Poisson's ratio, shear modulus and mean nearest-neighbour distance of crystals that contain bismuth

Ran 6 crystals that contain bismuth in GPAW 26.7.0 with PBEsol. The table lists the resulting Poisson's ratio, shear modulus and mean nearest-neighbour distance. Mean atomic mass was taken from the chemical formula. No calculation involved.

```
crystal         structure  mean atomic mass (u)  Poisson's ratio  shear modulus (GPa)  mean nearest-neighbour distance (Å)
Mg3Bi          Cu3Au type                    70           0.3388                15.67                                 3.22
Mg3BiAs              C2/m                    71           0.3173                18.86                                 2.74
CsBiO3   cubic perovskite                    78           0.1987                67.62                                 2.34
KZnBi              P4/nmm                   104           0.2864                10.99                                 3.06
Rb3Bi               Fm-3m                   116           0.2905                 5.48                                 3.86
BiSb                  R3m                   165           0.2777                21.86                                 3.00
```

As mean nearest-neighbour distance goes up, shear modulus mostly goes down. A few rows do not fit. Mg3Bi and KZnBi go against this. Mean nearest-neighbour distance: 3.22 Å for Mg3Bi, 3.06 Å for KZnBi. Shear modulus: 15.67 GPa for Mg3Bi, 10.99 GPa for KZnBi. So Mg3Bi has the larger mean nearest-neighbour distance but the higher shear modulus. Mean nearest-neighbour distance runs from 2.34 Å for CsBiO3 up to 3.86 Å for Rb3Bi.